The table gives density of states near the Fermi level and distance to the site's neighbours for 11 point defects in crystals that contain sulfur, calculated with PBEsol in VASP.

| crystal | crystal structure | defect | DOS within 0.4 eV of the Fermi level (states/eV per atom) | mean distance to neighbours (Å) |
|---|---|---|---|---|
| Nb2CS2 | – | 12.5% Sb, sheet | 0.3 | 2.896 |
| HfSnS4 | – | 12.5% Cl, sheet | 0.2 | 2.729 |
| Ti2CS | P6_3/mmc | Co-doped, cell of 32 atoms | 0.4 | 1.979 |
| Ti5S8 | C2/m | Cl-doped, cell of 26 atoms | 0.6 | 2.557 |
| Ti4BS2N | P-3m1 | O-doped, cell of 32 atoms | 0.3 | 2.160 |
| Co3Sn2S2 | R-3m | Bi-doped, cell of 28 atoms | 0.6 | 2.752 |
| NiSbS | P2_13 | Se-doped, cell of 24 atoms | 0.4 | 2.467 |
| ReMoTe2S2 | Imm2 | As-doped, cell of 24 atoms | 0.4 | 2.608 |
| KCu4S3 | P4/mmm | C-doped, cell of 32 atoms | 0.4 | 1.895 |
| Co2CuS4 | spinel | Bi-doped, cell of 28 atoms | 0.4 | 2.553 |
| In3Bi3S8 | R-3m | Zn-doped, cell of 28 atoms | 0.2 | 2.576 |

The distance to the site's neighbours and the density of states near the Fermi level show no obvious connection here. For Cl-doped Ti5S8 and Bi-doped Co2CuS4 the distance to the site's neighbours is nearly equal, 2.557 Å against 2.553 Å, whilst the density of states near the Fermi level is 0.6 states/eV per atom against 0.4 states/eV per atom. Mean distance to the site's neighbours: 2.232 Å for the 3 crystals that contain titanium, 2.559 Å for the rest.